Calculated volume per atom and bulk modulus for crystals that contain arsenic

For this comparison I took 12 crystals that contain arsenic and calculated their volume per atom and bulk modulus with PBEsol, using VASP.

```
crystal     structure  volume per atom (Å³)  bulk modulus (GPa)
BiAsO4         I4_1/a                 12.66              139.95
ZrAs        rock salt                 19.78              129.36
InBAsN            R3m                 14.81              121.05
Al3BSb2As2       Pmm2                 23.30               69.66
LiAsSe2        P4/mmm                 19.19               66.22
Al6Sb3AsP2       P31m                 25.05               63.97
La2SbAs        P4/mmm                 31.10               62.96
Al5Sb3AsP          Cm                 25.98               62.02
In4As3P           R3m                 27.52               58.03
GaIn3As4         Amm2                 26.84               57.95
GaIn2SbAs2       Imm2                 28.27               54.43
In5SbAs4        I-4m2                 29.48               52.54
```

BiAsO4 has the highest bulk modulus here (139.95 GPa), while In5SbAs4 sits at the other end with 52.54 GPa. As a rule of thumb, the bulk modulus and the volume per atom pull in opposite directions here: where the bulk modulus is higher, the volume per atom tends to be smaller.

The rule does not hold for La2SbAs compared with GaIn3As4. Its bulk modulus is higher (62.96 GPa versus 57.95 GPa), but its volume per atom is larger (31.10 Å³ versus 26.84 Å³). Splitting the table in two, I get a mean bulk modulus of 60.93 GPa for the 6 crystals that contain antimony and of 95.43 GPa for the rest.